Maximum shift of a host atom and maximum gap near the Fermi level of point defects in crystals that contain sodium

The table lists the maximum shift of a host atom and maximum gap near the Fermi level of 6 point defects in crystals that contain sodium, calculated with PBE in the unnamed code.

| crystal | crystal structure | defect | max. shift of a host atom (Å) | max. gap near the Fermi level (eV) |
|---|---|---|---|---|
| Na2TaNbO6 | R3 | Ta interstitial, cell of 41 atoms | 3.3 | 2.534 |
| CsNaH2O2 | Pm | Na vacancy, cell of 47 atoms | 1.9 | 2.686 |
| RbNaH2O2 | Pm | Na-on-Rb antisite, cell of 48 atoms | 1.1 | 2.561 |
| NaLiI6O16 | P-4 | O vacancy (site 4 of 4), cell of 23 atoms | 0.8 | 1.197 |
| Na2PtC2 | P-3m1 | Na interstitial, cell of 31 atoms | 0.5 | 0.221 |
| NaAlO2 | R-3m | H interstitial, cell of 53 atoms | 0.1 | 1.627 |

There is a tendency for a larger maximum gap near the Fermi level to go with a larger maximum shift of a host atom. The Na vacancy in CsNaH2O2 and the Ta interstitial in Na2TaNbO6 go against this tendency. The maximum gap near the Fermi level of the Na vacancy in CsNaH2O2 is larger (2.686 eV against 2.534 eV), while its maximum shift of a host atom is smaller: 1.9 Å against 3.3 Å. A similar maximum gap near the Fermi level does not guarantee a similar maximum shift of a host atom. The Ta interstitial in Na2TaNbO6 (2.534 eV) and the Na-on-Rb antisite in RbNaH2O2 (2.561 eV) are close in maximum gap near the Fermi level, yet their maximum shift of a host atom is 3.3 Å and 1.1 Å. Among these crystals, the maximum shift of a host atom is largest for the Ta interstitial in Na2TaNbO6 and smallest for the H interstitial in NaAlO2, at 3.3 Å and 0.1 Å respectively.